## Films with (10-10) faces: surface energy and mean nearest-neighbour distance

Listed below are 16 films with (10-10) faces with their surface energy and mean nearest-neighbour distance, each worked out in LAMMPS with MEAM.

| crystal | crystal structure | film | surface energy (J/m²) | mean nearest-neighbour distance (Å) |
|---|---|---|---|---|
| Zr(10-10) | hcp | 8.3 Å | 2.9 | 3.029 |
| Ti(10-10) | P6/mmm | 18.5 Å | 2.8 | 2.727 |
| FePt(10-10) | R-3m | 3.9 Å | 2.4 | 2.554 |
| Co2Pd(10-10) | P6_3/mmc | 3.6 Å | 2.2 | 2.459 |
| CoPt(10-10) | R-3m | 3.9 Å | 2.1 | 2.511 |
| FePd(10-10) | R-3m | 4.7 Å | 2.0 | 2.555 |
| NiPt(10-10) | R-3m | 4.6 Å | 1.9 | 2.498 |
| CoPd(10-10) | R-3m | 3.9 Å | 1.9 | 2.505 |
| Ni(10-10) | hcp | 8.5 Å | 1.7 | 2.450 |
| Ni2Pd(10-10) | CdI2 type | 6.9 Å | 1.6 | 2.473 |
| CuPt(10-10) | R-3m | 3.9 Å | 1.6 | 2.528 |
| AlN(10-10) | wurtzite | 8.1 Å | 1.6 | 1.878 |
| Y(10-10) | hcp | 18.7 Å | 1.6 | 3.575 |
| NiPd(10-10) | R-3m | 3.8 Å | 1.5 | 2.505 |
| CaMg2(10-10) | P6_3/mmc | 16.1 Å | 0.7 | 3.201 |
| Pb(10-10) | hcp | 17.9 Å | 0.4 | 3.365 |

No crystal here goes above the mean nearest-neighbour distance of Y(10-10), which is 3.575 Å, or below that of AlN(10-10), which is 1.878 Å. Knowing the surface energy of a crystal here tells you little about its mean nearest-neighbour distance.